Minimum optical phonon frequency and transverse speed of sound computed for crystals of space group F-43m

For 11 crystals of space group F-43m we compute the minimum optical phonon frequency and transverse speed of sound with PBEsol, using Quantum ESPRESSO 7.5, and collect the results in the table below.

```
crystal,min. optical phonon at Γ (cm⁻¹),transverse speed of sound (km/s)
Be5Pt,281.98,4.718
TiSi4GeN8,262.23,6.118
LiTiAlPd,213.62,3.738
LiZrAlPd,186.92,3.386
LiHfAlPd,168.66,2.955
Mg4SiSnO8,162.02,4.360
TaNbRuW,149.64,2.872
BaTaSbO6,130.13,4.073
TaRuWMo,124.56,2.839
MgZnAl4Se8,82.26,2.606
BeWO4,30.48,2.820
```

The table shows a general tendency for the transverse speed of sound to rise as the minimum optical phonon frequency rises. Compare LiHfAlPd with BaTaSbO6. The minimum optical phonon frequency of LiHfAlPd is higher (168.66 cm⁻¹ against 130.13 cm⁻¹), while its transverse speed of sound is lower (2.955 km/s against 4.073 km/s). For the transverse speed of sound, TiSi4GeN8 marks the upper end of the table at 6.118 km/s, and MgZnAl4Se8 marks the lower end at 2.606 km/s. A mean transverse speed of sound of 2.844 km/s characterizes the 3 crystals that contain tungsten, compared with 3.994 km/s for the others. The series LiTiAlPd 3.738 km/s, LiZrAlPd 3.386 km/s, LiHfAlPd 2.955 km/s changes only one element, moving down its group, and the transverse speed of sound drops at each step.